For 9 crystals that contain vanadium, shear modulus and longitudinal speed of sound were calculated with UPET 0.3.1 at the PET-OMat-S level, and the results are collected below. Some of these crystals exist only on paper, and calculations like these do not tell whether all of them can be made.

| crystal | shear modulus (GPa) | longitudinal speed of sound (km/s) |
|---|---|---|
| Ta2VO6 (P-42_1m) | 87 | 6.13 |
| Ta2V2Si4As3P (I4mm) | 110 | 6.33 |
| VNi2PtSi4 (Pm) | 46 | 5.57 |
| Hf2NbVO8 (Cmm2) | 83 | 6.61 |
| V2GeSn (Pmmm) | 50 | 5.05 |
| HfVCN (P4/mmm) | 177 | 7.05 |
| VCo2SiGe (Cmcm) | 33 | 5.57 |
| VFeBi (half-Heusler) | 26 | 4.22 |
| V2FePd (P4/mmm) | 64 | 5.76 |

Looking across the table, shear modulus and longitudinal speed of sound tend to rise together, although the trend is not strict. The trend does not hold for V2GeSn and VCo2SiGe. Although V2GeSn has the higher shear modulus (50 GPa against 33 GPa), its longitudinal speed of sound is lower: 5.05 km/s against 5.57 km/s. At 7.05 km/s, the longitudinal speed of sound of HfVCN is the highest in the set, while VFeBi comes lowest with 4.22 km/s.